Table of crystals with the zinc-blende structure with density, formation energy and lattice parameter a

What follows is a table of 9 crystals with the zinc-blende structure. The density, formation energy and lattice parameter a in it were calculated at the PET-OMAD-S level with UPET.

| crystal | density (g/cm³) | formation energy (eV/atom) | a (Å) |
|---|---|---|---|
| BaS | 3.325 | −1.8279 | 6.97 |
| AgBr | 5.388 | −0.3593 | 6.14 |
| CuBr | 5.463 | −0.3096 | 5.59 |
| HgS | 7.626 | −0.1886 | 5.87 |
| PdSi | 5.728 | −0.0142 | 5.38 |
| NbC | 6.291 | 0.0370 | 4.80 |
| WN | 13.297 | 0.0599 | 4.62 |
| SiSn | 4.529 | 0.1398 | 5.99 |
| TiGe | 4.170 | 0.4744 | 5.77 |

The highest density in the table belongs to WN (13.297 g/cm³). The lowest belongs to BaS (3.325 g/cm³). On the whole, lattice parameter a and density move in opposite directions here. Where the lattice parameter a is larger, the density is usually lower. For AgBr and TiGe, the lattice parameter a is 6.14 Å and 5.77 Å, and the density is 5.388 g/cm³ and 4.170 g/cm³. Here the crystal with the larger lattice parameter a has the higher density, against the tendency.